For 6 crystals of space group P2/m that contain carbon, lattice parameter c, mean nearest-neighbour distance and lattice parameter b were calculated with PBE in Quantum ESPRESSO 7.5 and are tabulated below.

```
crystal  c (Å)  mean nearest-neighbour distance (Å)   b (Å)
TaVC2    7.512                                 2.12  3.0641
TiTaC2   7.637                                 2.18  3.1216
HfTaC2   7.887                                 2.26  3.2212
ZrTaC2   7.928                                 2.27  3.2384
Hf2CN    7.966                                 2.29  3.2559
Si3C     6.092                                 1.96  3.4085
```

- The ranking by mean nearest-neighbour distance matches the ranking by lattice parameter c without exception.
- The lattice parameter c is largest for Hf2CN, at 7.966 Å, and smallest for Si3C, at 6.092 Å.
- Replacing one element by its heavier group neighbours changes the lattice parameter c without a consistent direction: TiTaC2 7.637 Å, ZrTaC2 7.928 Å, HfTaC2 7.887 Å.